# Comparison of point defects in crystals that contain silicon by calculated defect formation energy and outward shift of the neighbours

Calculations with MACE-MPA-0 in MACE were carried out for 8 point defects in crystals that contain silicon. The resulting defect formation energy and outward shift of the neighbours are summarized in the table.

| crystal | crystal structure | defect | defect formation energy (eV) | mean outward shift of neighbours (Å) |
|---|---|---|---|---|
| Si4C | C2/m | C-on-Si antisite (site 2 of 4), cell of 30 atoms | -1.02 | -0.34 |
| NbWSi4 | Cmmm | Nb-on-W antisite, cell of 36 atoms | -0.40 | 0.02 |
| Ni3W2Si | P6_3/mmc | Ni vacancy, cell of 35 atoms | 1.41 | -0.10 |
| SiGe3 | P3m1 | Ge vacancy (site 5 of 6), cell of 31 atoms | 1.80 | -0.29 |
| Si5SnC6 | P31m | C vacancy (site 2 of 3), cell of 35 atoms | 2.25 | -0.07 |
| TiPd5Si | P4/mmm | Pd-on-Ti antisite, cell of 28 atoms | 2.27 | 0.03 |
| CoNi3Si8 | Pm-3m | Ni vacancy, cell of 23 atoms | 2.51 | -0.08 |
| Si13Ge3 | Pm | Si vacancy (site 10 of 13), cell of 31 atoms | 2.64 | -0.23 |

Values of the outward shift of the neighbours range from -0.34 Å for the C-on-Si antisite in Si4C to 0.03 Å for the Pd-on-Ti antisite in TiPd5Si. For the crystals considered here, outward shift of the neighbours and defect formation energy vary largely independently of each other. The energies reported are those of neutral defects, for which atoms are exchanged with the pure elements.